Below, 13 films with (001) faces with their ionisation energy, minimum direct gap, surface energy and electron affinity, each value calculated at the PBEsol level in VASP.

```
crystal	crystal structure	film	ionisation energy (eV)	minimum direct gap (eV)	surface energy (J/m²)	electron affinity (eV)
SiN2(001)	Pa-3	8.9 Å	5.872	3.4	2.53	2.571
MgTa2O6(001)	P4_2/mnm	13.8 Å	7.467	2.6	2.27	4.834
Mg2ZnO3(001)	C2/m	17.0 Å	5.593	2.4	1.44	3.600
AlGaO3(001)	C2/m	11.1 Å	6.700	1.9	1.31	4.820
LaGaO3(001)	Pnma	11.0 Å	6.140	2.6	1.25	3.606
LaSbO4(001)	Pbcn	7.7 Å	6.329	2.2	1.19	4.135
SrZrO3(001)	Pnma	5.8 Å	5.395	3.4	1.14	1.985
La2CdSnO6(001)	P2_1/c	9.0 Å	5.590	1.9	0.91	3.664
TiO2(001)	Pnma	9.0 Å	6.643	2.8	0.78	4.022
SnS2(001)	Fd-3m	7.8 Å	5.986	1.0	0.38	4.964
PbF2(001)	P4_12_12	10.0 Å	6.280	4.0	0.33	2.450
NaSb(001)	P2_1/c	11.0 Å	3.493	0.9	0.23	2.686
CdCl2(001)	Pnnm	3.9 Å	7.846	3.4	0.12	4.403
```

Of all entries, SiN2(001) has the highest surface energy, at 2.53 J/m². CdCl2(001) has the lowest, at 0.12 J/m². Sorted by surface energy, the minimum direct gap values are scattered without a clear pattern.